Here 17 films that contain silver appear with their density of states near the Fermi level, surface energy and mean nearest-neighbour distance, each computed with PBEsol using the unnamed code.

| crystal | crystal structure | film | DOS within 0.2 eV of the Fermi level (states/eV per atom) | surface energy (J/m²) | mean nearest-neighbour distance (Å) |
|---|---|---|---|---|---|
| ZrAg(001) | P4/nmm | 6.5 Å | 2.06 | 2.622 | 2.86 |
| Co2CuAg(010) | Cm | 5.2 Å | 1.01 | 1.874 | 2.36 |
| Zr4AgAu(110) | P4/mmm | 4.6 Å | 1.38 | 1.755 | 2.83 |
| AlCuAg(100) | Imm2 | 7.6 Å | 0.26 | 1.499 | 2.55 |
| CoCuAg2(010) | C2/m | 4.0 Å | 0.88 | 1.444 | 2.50 |
| Th2Ag(101) | I4/mcm | 4.5 Å | 1.30 | 1.347 | 3.05 |
| ZrAg5(110) | P4/mmm | 6.2 Å | 0.53 | 1.293 | 2.83 |
| ZnCuAgPt(110) | Pmm2 | 4.5 Å | 0.39 | 1.282 | 2.59 |
| Ni3Ag2Sn2(010) | Cm | 10.0 Å | 0.65 | 1.229 | 2.49 |
| Cu2AgSn(001) | Cmcm | 4.4 Å | 0.51 | 0.987 | 2.63 |
| InAgSn(010) | Amm2 | 3.5 Å | 0.64 | 0.596 | 2.79 |
| Cd2Ag3BiO6(010) | C2/m | 10.1 Å | 0.23 | 0.543 | 2.09 |
| In5Ag2(001) | C2/m | 21.3 Å | 0.43 | 0.529 | 2.97 |
| AgSnBi(10-11) | R-3m | 11.5 Å | 0.41 | 0.488 | 2.85 |
| SrZn2Ag(110) | P4/mmm | 12.1 Å | 0.50 | 0.434 | 2.79 |
| Rb2AgPdF6(100) | I4/mmm | 12.2 Å | 0.33 | 0.351 | 2.20 |
| CsAgF3(100) | I4/mcm | 12.6 Å | 0.22 | 0.282 | 2.25 |

A higher density of states near the Fermi level tends to go with a higher surface energy. Compare InAgSn(010) with AlCuAg(100): InAgSn(010) has the higher density of states near the Fermi level (0.64 states/eV per atom versus 0.26 states/eV per atom) but the lower surface energy (0.596 J/m² versus 1.499 J/m²).

Averaged over the 3 crystals that contain zirconium, the density of states near the Fermi level is 1.32 states/eV per atom. The remaining crystals average 0.55 states/eV per atom. ZrAg(001) has the highest density of states near the Fermi level in the table, 2.06 states/eV per atom, and CsAgF3(100) the lowest, 0.22 states/eV per atom.